**Table of calculated band gap, effective electron mass and electron affinity: sheets that contain selenium**

Calculations with PBE+D3(BJ) in the unnamed code were carried out for 9 sheets that contain selenium. The resulting band gap, effective electron mass and electron affinity are summarized in the table.

```
crystal             form  band gap (eV)  electron mass (mₑ)  electron affinity (eV)
GaSe        single layer           2.05                 0.2                    3.78
MoSe2           2 layers           1.10                 0.6                    3.94
Nb2SeS3Br4      3 layers           1.17                 1.1                    4.24
ZnCd3Se4        2 layers           1.43                 0.2                    4.44
In2Se3          2 layers           0.86                 0.2                    4.55
Sb4Se3S3    single layer           0.56                 0.1                    4.94
Zr2HfSe6    single layer           0.41                 0.3                    5.09
Zr3HfSe8    single layer           0.39                 0.3                    5.13
SnSeS           5 layers           0.75                 0.5                    5.32
```

For the crystals considered here, effective electron mass and band gap vary largely independently of each other. For the remaining crystals the mean effective electron mass is 0.3 mₑ, whereas for the 3 crystals that contain sulfur it is 0.6 mₑ.